**The lattice parameter c, density and formation energy of crystals of space group Cc that contain tellurium**

For 10 crystals of space group Cc that contain tellurium, the lattice parameter c, density and formation energy were calculated with PET-MAD-S 1.6 using UPET 0.3.1, and the results are collected in the following table.

```
crystal          c (Å)  density (g/cm³)  formation energy (eV/atom)
Zn2Cd2SnTe5     7.5931            5.495                       -0.44
GaInTeS2        7.2171            4.336                       -0.70
ZnHg2Te3        7.8297            7.138                       -0.34
GaCuTeS         6.8528            5.367                       -0.51
AlGa2Cd3Bi3Te3  7.8718            6.218                       -0.29
MgCd2TeS2       7.3536            4.455                       -0.97
Ga2Te3          7.2678            5.443                       -0.42
Ga2TeSeS        7.2057            4.580                       -0.68
ZnCd2Te3        7.8109            5.681                       -0.58
Be3Te2S         6.5840            4.447                       -0.67
```

Among the crystals in the table, AlGa2Cd3Bi3Te3 has the largest lattice parameter c, at 7.8718 Å, and Be3Te2S the smallest, at 6.5840 Å. The density and the lattice parameter c tend to rise together: most crystals with a higher density also have a larger lattice parameter c. Not every pair follows this rule. With 5.367 g/cm³ against 4.336 g/cm³, GaCuTeS has a higher density than GaInTeS2, but its lattice parameter c is smaller: 6.8528 Å compared with 7.2171 Å.